We calculated the net spin moments per atom of 8 crystals of space group P-62m with PBE, using VASP, and list them in the following table. Crystal structures were taken from earlier PBEsol relaxations. Mean atomic masses follow directly from the formulas and are not calculation results.

\begin{tabular}{lrr}
\hline
crystal & net moment per atom (μB) & mean atomic mass (u) \\
\hline
Mn2NiAuSb2 & 1.317 & 101.5 \\
V3P2Se3 & 0.318 & 56.5 \\
MnRuAs & 1.311 & 77.0 \\
V3Sb2Se3 & 0.463 & 79.2 \\
V3As2Se3 & 0.435 & 67.4 \\
CoMoB & 0.073 & 55.2 \\
TiCoGe & 0.050 & 59.8 \\
FeMoB & 0.424 & 54.2 \\
\hline
\end{tabular}

Across the table, a larger net spin moment per atom and a higher mean atomic mass generally occur together. The trend does not hold for FeMoB and TiCoGe, among others: FeMoB has the larger net spin moment per atom of the two (0.424 μB against 0.050 μB) but a lower mean atomic mass (54.2 u against 59.8 u). The net spin moment per atom increases steadily down the group: V3P2Se3 0.318 μB, V3As2Se3 0.435 μB, V3Sb2Se3 0.463 μB.